Below you will find 8 crystals of three elements. Their elastic constant C33, elastic constant C13 and density were calculated with r2SCAN, and the unnamed code was the program used.

| crystal | structure | C33 (GPa) | C13 (GPa) | density (g/cm³) |
|---|---|---|---|---|
| ZrW3C4 | R-3m | 535.5 | 247 | 13.123 |
| CuBiO2 | R-3m | 205.7 | 97 | 7.350 |
| GaInS2 | P4/mmm | 140.0 | 41 | 5.105 |
| ZrHfN2 | P-6m2 | 561.2 | 124 | 10.443 |
| ZrMo3N4 | P-6m2 | 545.2 | 207 | 8.590 |
| ScTiN2 | P4/mmm | 511.4 | 122 | 4.855 |
| Ta3AlRu2 | P4/mmm | 274.1 | 130 | 13.161 |
| TiAl2Ag | I-4m2 | 166.0 | 81 | 5.370 |

As a general pattern, the elastic constant C13 tends to be higher where the density is higher. Some crystals may not follow it. Not every pair follows it. Compare TiAl2Ag and ScTiN2: the density of TiAl2Ag is 5.370 g/cm³, that of ScTiN2 is 4.855 g/cm³, but for the elastic constant C13 we find 81 GPa for TiAl2Ag and 122 GPa for ScTiN2, so the elastic constant C13 of TiAl2Ag is lower. The highest density belongs to Ta3AlRu2, at 13.161 g/cm³. At the other end sits ScTiN2, whose density of 4.855 g/cm³ is the lowest in the table.